### Cadmium-doped crystals: maximum gap near the Fermi level and substitution energy

This table holds maximum gap near the Fermi level and substitution energy for 8 cadmium-doped crystals, each obtained from r2SCAN calculations run in VASP.

| crystal | crystal structure | defect | max. gap near the Fermi level (eV) | substitution energy (eV) |
|---|---|---|---|---|
| Cu3PSe4 | Pmn2_1 | Cd-doped, cell of 32 atoms | 0.224 | 0.2 |
| In3AgP2Se2 | P-4m2 | Cd-doped, cell of 32 atoms | 0.549 | 0.9 |
| GaIn3AsP3 | Cm | Cd-doped, cell of 32 atoms | 0.779 | 1.1 |
| GaIn2AsP2 | Cm | Cd-doped, cell of 36 atoms | 0.810 | 1.1 |
| Ag3AsSe4 | I-42m | Cd-doped, cell of 32 atoms | 0.827 | −0.7 |
| CuCSN | P6_3mc | Cd-doped, cell of 32 atoms | 1.361 | 1.9 |
| AlIn3O6 | R3 | Cd-doped, cell of 40 atoms | 2.250 | 3.2 |
| LaGaO3 | R-3c | Cd-doped, cell of 30 atoms | 3.849 | 4.8 |

The substitution energy ranges from −0.7 eV for Cd-doped Ag3AsSe4 to 4.8 eV for Cd-doped LaGaO3. The substitution energy and the maximum gap near the Fermi level tend to increase together across the table.

Counterexample: Cd-doped In3AgP2Se2, substitution energy 0.9 eV, maximum gap near the Fermi level 0.549 eV, against Cd-doped Ag3AsSe4, substitution energy −0.7 eV, maximum gap near the Fermi level 0.827 eV. The substitution energy is higher for Cd-doped In3AgP2Se2, the maximum gap near the Fermi level smaller. For the remaining entries the mean substitution energy is 2.4 eV, against 0.1 eV for the 3 that contain selenium.

The defects carry no charge. Each energy assumes atoms are exchanged with the pure elements.